A table of calculated density, formation energy and mean nearest-neighbour distance for crystals of four elements

For 16 crystals of four elements, the density, formation energy and mean nearest-neighbour distance were computed at the PBE+D3(BJ) level with GPAW 26.7.0. The values are given in the table. Unlike the other columns, the mean atomic mass was derived from the formula rather than calculated.

```json
[
  {"crystal": "InBiTeSe2 (R3m)", "mean atomic mass (u)": 121.9, "density (g/cm³)": 7.140, "formation energy (eV/atom)": -0.35, "mean nearest-neighbour distance (Å)": 2.8780},
  {"crystal": "GaInCu2Te4 (I-4)", "mean atomic mass (u)": 102.8, "density (g/cm³)": 6.021, "formation energy (eV/atom)": -0.20, "mean nearest-neighbour distance (Å)": 2.5985},
  {"crystal": "VReTe2S2 (P-6m2)", "mean atomic mass (u)": 92.7, "density (g/cm³)": 8.220, "formation energy (eV/atom)": -0.44, "mean nearest-neighbour distance (Å)": 2.5347},
  {"crystal": "W2Mo2Se5S3 (P3m1)", "mean atomic mass (u)": 87.6, "density (g/cm³)": 7.722, "formation energy (eV/atom)": -0.76, "mean nearest-neighbour distance (Å)": 2.4689},
  {"crystal": "Ga6Te4SeS (Cm)", "mean atomic mass (u)": 86.6, "density (g/cm³)": 5.163, "formation energy (eV/atom)": -0.40, "mean nearest-neighbour distance (Å)": 2.5074},
  {"crystal": "TaMoAs2Cl2 (Cm)", "mean atomic mass (u)": 82.9, "density (g/cm³)": 7.445, "formation energy (eV/atom)": -0.44, "mean nearest-neighbour distance (Å)": 2.4758},
  {"crystal": "WMo3Se5S3 (Pm)", "mean atomic mass (u)": 80.2, "density (g/cm³)": 7.068, "formation energy (eV/atom)": -0.78, "mean nearest-neighbour distance (Å)": 2.4523},
  {"crystal": "Ta3MoSeS7 (P3m1)", "mean atomic mass (u)": 78.5, "density (g/cm³)": 6.949, "formation energy (eV/atom)": -1.10, "mean nearest-neighbour distance (Å)": 2.4614},
  {"crystal": "Hf2TiSe2S4 (P-3m1)", "mean atomic mass (u)": 76.8, "density (g/cm³)": 5.978, "formation energy (eV/atom)": -1.46, "mean nearest-neighbour distance (Å)": 2.5306},
  {"crystal": "Cu2WSe2S2 (Cmm2)", "mean atomic mass (u)": 76.1, "density (g/cm³)": 5.717, "formation energy (eV/atom)": -0.34, "mean nearest-neighbour distance (Å)": 2.2964},
  {"crystal": "Zn4P2IBr (P3m1)", "mean atomic mass (u)": 66.3, "density (g/cm³)": 4.534, "formation energy (eV/atom)": -0.38, "mean nearest-neighbour distance (Å)": 2.3859},
  {"crystal": "TiMoSe2S2 (P3m1)", "mean atomic mass (u)": 61.0, "density (g/cm³)": 5.327, "formation energy (eV/atom)": -0.97, "mean nearest-neighbour distance (Å)": 2.4631},
  {"crystal": "VSbAs2F2 (P-6m2)", "mean atomic mass (u)": 60.1, "density (g/cm³)": 6.015, "formation energy (eV/atom)": -0.73, "mean nearest-neighbour distance (Å)": 2.5119},
  {"crystal": "GeSnCO (P3m1)", "mean atomic mass (u)": 54.8, "density (g/cm³)": 6.387, "formation energy (eV/atom)": -0.13, "mean nearest-neighbour distance (Å)": 2.0269},
  {"crystal": "InCuCl2F2 (P4mm)", "mean atomic mass (u)": 47.9, "density (g/cm³)": 4.697, "formation energy (eV/atom)": -1.29, "mean nearest-neighbour distance (Å)": 2.2769},
  {"crystal": "Ca2SnPbF8 (P4mm)", "mean atomic mass (u)": 46.5, "density (g/cm³)": 5.011, "formation energy (eV/atom)": -3.00, "mean nearest-neighbour distance (Å)": 2.2616}
]
```

- In general, a larger mean nearest-neighbour distance went together with a higher mean atomic mass, although not in every case.
- The comparison of VSbAs2F2 with WMo3Se5S3 ran counter to this: a mean nearest-neighbour distance of 2.5119 Å against 2.4523 Å came with a mean atomic mass of 60.1 u against 80.2 u, so the mean atomic mass of VSbAs2F2 was lower.
- Hf2TiSe2S4 and W2Mo2Se5S3 formed a further exception: the mean nearest-neighbour distance of Hf2TiSe2S4 was larger (2.5306 Å against 2.4689 Å), whereas its mean atomic mass was lower (76.8 u against 87.6 u).